## Crystals that contain gallium: mean nearest-neighbour distance, shear modulus and bulk modulus

For 8 crystals that contain gallium we ran PET-OMat-S calculations in UPET. The table shows the resulting mean nearest-neighbour distance, shear modulus and bulk modulus.

| crystal | mean nearest-neighbour distance (Å) | shear modulus (GPa) | bulk modulus (GPa) |
|---|---|---|---|
| CsRb3Ga4S8 (C2) | 2.619 | 6 | 14 |
| GaCuSiSe4 (Ama2) | 2.338 | 20 | 35 |
| Ga2In5As3P4 (R3m) | 2.547 | 30 | 56 |
| GaIn4P5 (Imm2) | 2.501 | 34 | 61 |
| Ga3As2P (P3m1) | 2.435 | 41 | 64 |
| Al3Ga2As2P3 (R3m) | 2.407 | 44 | 73 |
| Al3Ga3CoNiPt2 (Pm) | 2.481 | 62 | 132 |
| ScGa3In2N6 (Cm) | 2.026 | 67 | 141 |

The highest shear modulus in the table belongs to ScGa3In2N6 (67 GPa). The lowest shear modulus belongs to CsRb3Ga4S8 (6 GPa). The order by shear modulus and the order by bulk modulus agree for every crystal in the table.